**Density and volume per atom in crystals of space group C2/c**

Calculations with PET-OMAD-S in UPET gave the density and volume per atom of 19 crystals of space group C2/c. The table shows the results. The column for mean atomic mass does not come from the calculations. It is taken from the formula.

```
crystal   mean atomic mass (u)  density (g/cm³)  volume per atom (Å³)
Sb2Te3                  125.26            6.736                 30.88
K3Bi2                   107.05            4.417                 40.24
Na3Bi2                   97.39            5.374                 30.09
TaNbC2                   74.47           11.253                 10.99
Sr2Ca                    71.77            2.493                 47.80
ScSbS2                   57.71            4.178                 22.94
KSbS2                    56.24            3.271                 28.55
SrCa2                    55.93            2.111                 44.00
BaN2                     55.11            5.085                 18.00
AlInS2                   51.48            3.688                 23.18
SbO2                     51.25            6.646                 12.80
ScTaO4                   48.32            7.374                 10.88
K2As4S7                  46.33            3.155                 24.39
Al2Ga                    41.23            4.155                 16.48
Ni4B3                    38.17            7.676                  8.26
Sc2Ge2O7                 31.56            4.232                 12.38
KNaTiO3                  26.33            3.074                 14.22
MgSiO3                   20.08            3.072                 10.85
CO2                      14.67            3.157                  7.72
```

Of all crystals here, Sr2Ca has the largest volume per atom, with 47.80 Å³. At the other end is CO2, with 7.72 Å³. Crystals with a larger volume per atom mostly have a higher mean atomic mass as well. An exception is K2As4S7. Its volume per atom of 24.39 Å³ is larger than the 10.99 Å³ of TaNbC2. Its mean atomic mass of 46.33 u is lower than the 74.47 u of TaNbC2.